# Films that contain iron and their calculated density of states near the Fermi level, maximum atomic spin moment and work function

The following table covers 12 films that contain iron. Their density of states near the Fermi level, maximum atomic spin moment and work function are not measured values but results of PBE calculations that I carried out with VASP 6.6.1. The structures used here had previously been relaxed with PBEsol.

```
crystal         crystal structure                    film  DOS within 0.2 eV of the Fermi level (states/eV per atom)  max. spin moment of an atom (μB)  work function (eV)
Fe2O3(0001)                  R-3c                   6.6 Å                                                      0.786                              3.49               4.202
Fe2PdPt(110)                 Pmmm                   4.3 Å                                                      0.861                              2.98               4.849
FeCo(110)               CsCl type                  11.9 Å                                                      0.665                              2.84               4.850
Fe4Ni(100)                   C2/m                   5.7 Å                                                      1.057                              2.83               4.088
FeNi(100)                    C2/m                  16.2 Å                                                      0.952                              2.77               4.877
AlFeCo2(110)              Heusler                   8.0 Å                                                      0.700                              2.72               4.727
FeNiB(010)                      –  8 Å, Fe at the surface                                                      0.783                              2.61               3.947
GaFe3(110)                      –  8 Å, Fe at the surface                                                      0.924                              2.51               4.682
Fe3Os3Ge2(111)                  –  8 Å, Os at the surface                                                      1.132                              2.18               4.665
KFe2As2(101)               I4/mmm                   3.6 Å                                                      0.625                              2.14               4.319
FeB(001)                     Pnma                   5.9 Å                                                      0.607                              1.96               4.695
FeMoSi2(001)                    –  9 Å, Mo at the surface                                                      0.898                              1.47               3.840
```

In this table, the density of states near the Fermi level and the work function show no clear relation to each other. The density of states near the Fermi level is highest for Fe3Os3Ge2(111) and lowest for FeB(001), with values of 1.132 states/eV per atom and 0.607 states/eV per atom.